Calculations with optB86b-vdW in VASP 6.6.1 gave the elastic constant C44 and volume per atom of 6 crystals that contain yttrium. The table below shows the results.

<table>
<tr><th>crystal</th><th>structure</th><th>C44 (GPa)</th><th>volume per atom (Å³)</th></tr>
<tr><td>YScN2</td><td>P4/mmm</td><td>139.21</td><td>13.0</td></tr>
<tr><td>YN</td><td>rock salt</td><td>124.21</td><td>14.5</td></tr>
<tr><td>YP</td><td>rock salt</td><td>46.21</td><td>22.4</td></tr>
<tr><td>YAs</td><td>rock salt</td><td>38.95</td><td>24.3</td></tr>
<tr><td>YSb</td><td>rock salt</td><td>23.06</td><td>29.2</td></tr>
<tr><td>YBi</td><td>rock salt</td><td>19.73</td><td>31.0</td></tr>
</table>

Sorted by elastic constant C44, the crystals stand in exactly the reverse order to that by volume per atom. There is no exception. The lowest elastic constant C44 is found for YBi, with 19.73 GPa. The highest is found for YScN2, with 139.21 GPa. The series YN 124.21 GPa, YP 46.21 GPa, YAs 38.95 GPa, YSb 23.06 GPa, YBi 19.73 GPa shows a steady fall in the elastic constant C44 down the group.